Calculated with PET-OMat-S in UPET 0.3.1: Young's modulus, volume per atom and bulk modulus of 6 crystals of space group C2 that contain tin.

```json
[
  {"crystal": "Si11Sn", "Young's modulus (GPa)": 134.5, "volume per atom (Å³)": 21.45, "bulk modulus (GPa)": 80.63},
  {"crystal": "SiSn3S8", "Young's modulus (GPa)": 27.1, "volume per atom (Å³)": 28.09, "bulk modulus (GPa)": 13.72},
  {"crystal": "Si3GeSn2N8", "Young's modulus (GPa)": 245.0, "volume per atom (Å³)": 11.80, "bulk modulus (GPa)": 190.13},
  {"crystal": "Ga4Co6GeSn3", "Young's modulus (GPa)": 125.2, "volume per atom (Å³)": 14.92, "bulk modulus (GPa)": 120.61},
  {"crystal": "Sn9Pb", "Young's modulus (GPa)": 34.8, "volume per atom (Å³)": 28.99, "bulk modulus (GPa)": 42.30},
  {"crystal": "In4NiAuSn4", "Young's modulus (GPa)": 46.0, "volume per atom (Å³)": 24.40, "bulk modulus (GPa)": 50.65}
]
```

- The table shows a tendency: a higher Young's modulus goes mostly with a higher bulk modulus.
- Si11Sn and Ga4Co6GeSn3 go against this. Si11Sn has the higher Young's modulus (134.5 GPa against 125.2 GPa), yet its bulk modulus is lower: 80.63 GPa against 120.61 GPa.
- Si3GeSn2N8 has the highest Young's modulus in the table, 245.0 GPa. SiSn3S8 has the lowest, 27.1 GPa.